**Calculated density of states near the Fermi level and work function for films with (11-20) faces**

For 17 films with (11-20) faces, the density of states near the Fermi level and work function given here come from PW91 calculations run in VASP. All crystal structures are those relaxed with PBEsol before the present runs.

\begin{tabular}{lrrrr}
\hline
crystal & crystal structure & film & DOS within 0.2 eV of the Fermi level (states/eV per atom) & work function (eV) \\
\hline
Ta2MnB6(11-20) & – & 9 Å, Mn at the surface & 0.28 & 5.4 \\
Ta2MoB6(11-20) & – & 9 Å, Mo at the surface & 0.46 & 5.3 \\
TaB2(11-20) & – & 9 Å, Ta at the surface & 0.28 & 4.8 \\
NiGe(11-20) & R-3m & 9.8 Å & 0.58 & 4.6 \\
MoP(11-20) & WC type & 11.2 Å & 0.73 & 4.6 \\
NbMnAs2(11-20) & P-3m1 & 6.8 Å & 0.91 & 4.5 \\
WP(11-20) & WC type & 4.8 Å & 0.28 & 4.5 \\
CoCu2(11-20) & CdI2 type & 6.2 Å & 0.88 & 4.5 \\
TaN(11-20) & WC type & 7.3 Å & 0.53 & 4.5 \\
RhRu(11-20) & R-3m & 8.0 Å & 1.45 & 4.4 \\
NbN(11-20) & WC type & 13.2 Å & 0.39 & 4.1 \\
Nb2CN(11-20) & P3m1 & 4.9 Å & 0.36 & 3.9 \\
TaNbC2(11-20) & P-6m2 & 7.6 Å & 0.41 & 3.8 \\
ZrNbN2(11-20) & P-6m2 & 9.1 Å & 0.55 & 3.8 \\
SrAlGa(11-20) & P-6m2 & 10.9 Å & 0.87 & 3.7 \\
CaSi2(11-20) & R-3m & 7.7 Å & 0.31 & 3.5 \\
SrSi2(11-20) & R-3m & 7.8 Å & 0.49 & 3.0 \\
\hline
\end{tabular}

No clear link between work function and density of states near the Fermi level appears among these crystals. The 3 crystals that contain boron have a mean density of states near the Fermi level of 0.34 states/eV per atom, the others one of 0.62 states/eV per atom.